We calculate the minimum direct gaps of 10 crystals of space group I-4m2. We use r2SCAN and run the calculations in VASP. The table below shows the results. The geometries are those relaxed with PBE, not with the method used for the values. The mean atomic mass is not a calculated result. It follows from the formula alone.

```
crystal    mean atomic mass (u)  minimum direct gap (eV)
Cd5Te2S3                     91                      0.9
AlGa2N3                      35                      2.7
ZrGeO4                       38                      3.7
Zn5TeSe4                     77                      1.4
Cd5Se3S2                     86                      1.1
NbAlSi2O8                    25                      3.9
HfTiGe2O8                    42                      3.3
Mg5Te2S3                     47                      2.6
Zn5Te2S3                     68                      1.5
Si2Ge3Sn                     65                      0.4
```

At the top of the minimum direct gap scale stands NbAlSi2O8, with 3.9 eV. At the bottom stands Si2Ge3Sn, with 0.4 eV. The table shows a trend. The mean atomic mass is usually lower in crystals whose minimum direct gap is larger. Si2Ge3Sn has a minimum direct gap of 0.4 eV and a mean atomic mass of 65 u. Zn5TeSe4 has a larger minimum direct gap, 1.4 eV. Its mean atomic mass, 77 u, is nonetheless higher. This pair goes against the trend. The 3 crystals that contain oxygen have a mean minimum direct gap of 3.6 eV. The others have a mean of 1.5 eV.